Here we gather the calculated mean nearest-neighbour distance and surface energy of 14 films with (10-10) faces. Every value was obtained with SevenNet-0 using SevenNet.

| crystal | crystal structure | film | mean nearest-neighbour distance (Å) | surface energy (J/m²) |
|---|---|---|---|---|
| MgTe(10-10) | wurtzite | 7.9 Å | 2.734 | 0.3 |
| PdTe2(10-10) | CdI2 type | 10.6 Å | 2.677 | 0.2 |
| CuPt(10-10) | R-3m | 6.3 Å | 2.583 | 1.8 |
| FePd(10-10) | NiAs type | 9.3 Å | 2.523 | 1.4 |
| NiPd(10-10) | P-3m1 | 7.0 Å | 2.459 | 1.2 |
| Co(10-10) | hcp | 10.6 Å | 2.457 | 2.0 |
| CoNi(10-10) | R-3m | 4.9 Å | 2.433 | 2.3 |
| Pd2Si(10-10) | P-62m | 11.2 Å | 2.429 | 1.0 |
| ScNbInC(10-10) | P6_3mc | 11.3 Å | 2.370 | 1.7 |
| Ca2PbF6(10-10) | P-3m1 | 13.9 Å | 2.326 | 0.6 |
| ZnS(10-10) | P6_3mc | 4.4 Å | 2.212 | 0.7 |
| MgO(10-10) | wurtzite | 5.7 Å | 1.897 | 1.2 |
| GaCuO2(10-10) | R-3m | 6.0 Å | 1.856 | 1.3 |
| BeO(10-10) | wurtzite | 9.3 Å | 1.593 | 1.2 |

CoNi(10-10) stands out with a surface energy of 2.3 J/m², the highest in the table, while the surface energy of PdTe2(10-10), at 0.2 J/m², is the lowest. In this table, the surface energy and the mean nearest-neighbour distance show no clear relation to each other.